### Mean nearest-neighbour distance, minimum direct gap, surface energy and ionisation energy of films that contain tungsten

The following table gives the mean nearest-neighbour distance, minimum direct gap, surface energy and ionisation energy for 7 films that contain tungsten. The values are results of PBE calculations run in Quantum ESPRESSO 7.5.

\begin{tabular}{lrrrrrr}
\hline
crystal & crystal structure & film & mean nearest-neighbour distance (Å) & minimum direct gap (eV) & surface energy (J/m²) & ionisation energy (eV) \\
\hline
TiWO5(100) & Pmn2\_1 & 5.7 Å & 1.78 & 2.48 & 0.6 & 7.1 \\
TiWO4(001) & P2\_1/c & 5.0 Å & 1.88 & 0.39 & 0.8 & 4.8 \\
ZnWO4(010) & P2/c & 17.5 Å & 1.88 & 3.00 & 0.2 & 7.2 \\
AlWN2(11-20) & P3m1 & 6.0 Å & 1.88 & 0.41 & 1.3 & 3.8 \\
CaWO4(001) & I4\_1/a & 5.8 Å & 1.89 & 4.29 & 0.4 & 7.5 \\
BaWO4(001) & I4\_1/a & 6.5 Å & 1.96 & 4.62 & 0.3 & 6.9 \\
WSBr(001) & F-43m & 15.1 Å & 2.49 & 0.58 & 0.3 & 4.6 \\
\hline
\end{tabular}

Of all crystals listed, BaWO4(001) shows the largest minimum direct gap (4.62 eV). At the other end of the range stands TiWO4(001), with 0.39 eV. The minimum direct gap and the ionisation energy show a broad tendency to go together. Crystals with a larger minimum direct gap mostly also have a higher ionisation energy. The trend does not hold for all pairs. The minimum direct gap of BaWO4(001) is larger than that of ZnWO4(010) (4.62 eV against 3.00 eV), but its ionisation energy is lower (6.9 eV against 7.2 eV).